For this comparison I took 8 crystals that contain cobalt and calculated their maximum atomic spin moment, density and formation energy with PBEsol, using Quantum ESPRESSO 7.5.

| crystal | structure | max. spin moment of an atom (μB) | density (g/cm³) | formation energy (eV/atom) |
|---|---|---|---|---|
| MnCoAgGe | F-43m | 3.4 | 9.06 | 0.22 |
| CoCu | P4/nmm | 1.5 | 9.39 | 0.10 |
| MnFeCoNi | P4mm | 2.3 | 9.14 | 0.02 |
| Cs2CoAgF6 | Fm-3m | 2.9 | 5.51 | -2.08 |
| CoGe | CsCl type | 0.7 | 9.17 | -0.08 |
| AlFeCo2 | P4/mmm | 2.7 | 7.48 | -0.30 |
| Li2TiCoO4 | P2/m | 0.9 | 4.49 | -2.17 |
| Fe2CoPt | P-6m2 | 2.7 | 12.30 | 0.04 |

The highest density in the table belongs to Fe2CoPt, at 12.30 g/cm³, and the lowest to Li2TiCoO4, at 4.49 g/cm³. The density and the formation energy largely move in step: the higher the one, the higher the other, as a rule. The rule does not hold for CoGe compared with MnCoAgGe. Its density is higher (9.17 g/cm³ versus 9.06 g/cm³), but its formation energy is lower (-0.08 eV/atom versus 0.22 eV/atom). If I separate the 3 crystals that contain iron from the others, their mean density comes to 9.64 g/cm³, compared with 7.52 g/cm³. A calculation of this kind cannot settle whether every crystal here can be made, and a few of them exist only on paper.